For 12 sheets that contain selenium, the energy above the bulk and electron affinity given below were calculated with r2SCAN+D3(BJ) using GPAW.

| crystal | form | energy above the bulk (J/m²) | electron affinity (eV) |
|---|---|---|---|
| GaIn5Se4S2 | 2 layers | 0.27 | 4.5 |
| Bi2Se3 | 3 layers | 0.31 | 5.0 |
| Pt2Se3S | 2 layers | 0.45 | 4.7 |
| Bi2TeSe2 | single layer | 0.32 | 4.7 |
| AlSe | 5 layers | 0.24 | 3.5 |
| Sn3Se2S4 | 2 layers | 0.29 | 5.2 |
| HfSeS | 5 layers | 0.33 | 5.1 |
| Sn3Se4S2 | 2 layers | 0.29 | 5.2 |
| GaSe | 2 layers | 0.26 | 3.6 |
| ZrHf2Se2S4 | 2 layers | 0.34 | 5.1 |
| Ga3In3Se4S2 | 2 layers | 0.26 | 4.3 |
| In4Se3S | 2 layers | 0.26 | 4.4 |

The energy above the bulk broadly follows the electron affinity: crystals whose electron affinity is larger mostly have a higher energy above the bulk. The tendency does not hold for Sn3Se2S4 and Pt2Se3S: the electron affinity of Sn3Se2S4 is larger (5.2 eV against 4.7 eV), while its energy above the bulk is lower (0.29 J/m² against 0.45 J/m²). The electron affinity averages 4.1 eV among the 3 crystals that contain gallium and 4.8 eV among the rest.